## Calculated band gaps of crystals that contain sulfur

In VASP, with PBE0, the band gaps were calculated for 11 crystals that contain sulfur, and the table reports the results. Before these calculations, all structures were relaxed with rev-vdW-DF2. The column of mean atomic mass needs no calculation, since it follows from the formula.

| crystal | mean atomic mass (u) | band gap (eV) |
|---|---|---|
| Pt3Se5S (P3m1) | 112.46 | 0.000 |
| Hf2PtSe4S2 (P3m1) | 103.56 | 1.459 |
| PbSe4S (Pmn2_1) | 92.52 | 0.000 |
| Sn3Se5S (P3m1) | 87.01 | 1.872 |
| WMoSe2S2 (P3m1) | 83.64 | 1.795 |
| WMoSe2S2 (P-6m2) | 83.64 | 1.790 |
| CdSe4S (Pmn2_1) | 76.73 | 1.948 |
| ZrSnSe2S2 (P3m1) | 72.00 | 1.810 |
| WMoS4 (P-6m2) | 68.01 | 2.195 |
| Sc2Ge2Se3S2 (P-3m1) | 59.58 | 1.894 |
| GeS (Pnma) | 52.34 | 2.464 |

Where the mean atomic mass is higher, the band gap is usually smaller. The tendency does not hold for Sn3Se5S and WMoSe2S2 (P3m1). Of the two, Sn3Se5S has the higher mean atomic mass (87.01 u against 83.64 u), while its band gap is larger: 1.872 eV against 1.795 eV.